The table below lists volume per atom, band gap and formation energy for 8 crystals that contain bromine, calculated with WC in SIESTA.

```
crystal     structure  volume per atom (Å³)  band gap (eV)  formation energy (eV/atom)
CsBr        CsCl type                37.622            4.7                      -2.135
Cs2ScCuBr6     P4/mmm                30.336            0.0                      -1.712
K3SbBr6         Fm-3m                38.336            2.8                      -1.536
Au2BrO3          R-3m                16.382            0.0                       0.081
K2BrCl           R-3m                33.099            4.7                      -2.083
K3I2Br          P-3m1                40.676            4.0                      -1.826
CsBr         P6_3/mmc                56.647            4.6                      -2.067
Cs2CuSbBr6     P4/mmm                32.834            0.0                      -1.255
```

Averaged over the 3 crystals that contain potassium, band gap is 3.8 eV. Over the other crystals it is 1.9 eV. Band gap generally runs against formation energy: crystals whose formation energy is higher mostly have a smaller band gap. An exception: K3SbBr6 has a formation energy of -1.536 eV/atom against -1.712 eV/atom for Cs2ScCuBr6, so the higher value, but a band gap of 2.8 eV against 0.0 eV, which is larger. Calculations with WC usually give band gaps below the measured ones.